Copper interstitials, calculated defect formation energy and maximum shift of a host atom

For 10 copper interstitials, the defect formation energy and maximum shift of a host atom given below were calculated with PET-OMAD-S, using UPET.

| crystal | crystal structure | defect | defect formation energy (eV) | max. shift of a host atom (Å) |
|---|---|---|---|---|
| Al6CuPt2 | P-3m1 | Cu interstitial, cell of 37 atoms | −0.4 | 0.1 |
| Al3P2N | C222 | Cu interstitial, cell of 25 atoms | 0.5 | 0.1 |
| Pb4TeSe3 | Pm-3m | Cu interstitial, cell of 33 atoms | 0.6 | 0.4 |
| Si7C | P-43m | Cu interstitial, cell of 33 atoms | 0.7 | 0.1 |
| ZnCdHg2S4 | Amm2 | Cu interstitial, cell of 33 atoms | 0.8 | 1.0 |
| GaBi | zinc blende | Cu interstitial, cell of 33 atoms | 0.9 | 0.1 |
| ScPdSb | half-Heusler | Cu interstitial, cell of 25 atoms | 1.0 | 0.1 |
| Si2Sn | C2/m | Cu interstitial, cell of 37 atoms | 1.2 | 0.1 |
| Si5GeSn2 | Pm | Cu interstitial, cell of 33 atoms | 1.2 | 0.1 |
| Si3Ge3N8 | P-6 | Cu interstitial, cell of 29 atoms | 1.7 | 0.3 |

Of the crystals listed, the Cu interstitial in Si3Ge3N8 has the highest defect formation energy (1.7 eV) and the Cu interstitial in Al6CuPt2 the lowest (−0.4 eV). In this table the maximum shift of a host atom and the defect formation energy show no clear relation. For the 4 crystals that contain silicon, the defect formation energy averages 1.2 eV. The remaining crystals average 0.6 eV. All defects are neutral, and their energies refer to atoms exchanged with the pure elements.